Calculated transverse speed of sound, lattice parameter a and Poisson's ratio of crystals of space group I-4 that contain sulfur

Given below: transverse speed of sound, lattice parameter a and Poisson's ratio of 10 crystals of space group I-4 that contain sulfur. All values were calculated with PET-OMat-S+D3(BJ), using UPET 0.3.1.

| crystal | transverse speed of sound (km/s) | a (Å) | Poisson's ratio |
|---|---|---|---|
| YPS4 | 2.324 | 6.20 | 0.26 |
| Cd4TeSeS2 | 1.619 | 6.10 | 0.38 |
| ZnAgPS4 | 1.952 | 5.70 | 0.34 |
| In4SeC2S | 2.482 | 5.64 | 0.30 |
| InPS4 | 1.930 | 5.56 | 0.28 |
| ScZnCdCuS4 | 2.003 | 5.53 | 0.40 |
| LiGeBS4 | 2.869 | 5.49 | 0.29 |
| LiAgB2S4 | 2.928 | 5.37 | 0.34 |
| Ga4SeC2S | 3.502 | 5.15 | 0.24 |
| Al4SeC2S | 4.550 | 5.09 | 0.25 |

The lattice parameter a tends to be smaller where the transverse speed of sound is higher. This does not hold for YPS4 and InPS4. The transverse speed of sound of YPS4, 2.324 km/s, exceeds the 1.930 km/s of InPS4, but the lattice parameter a of YPS4 is larger: 6.20 Å against 5.56 Å. The lattice parameter a rises step by step along Al4SeC2S 5.09 Å, Ga4SeC2S 5.15 Å, In4SeC2S 5.64 Å, where one element is replaced by the next in its group.

The calculations say nothing about whether every one of these crystals can be made. Some have only been described on paper.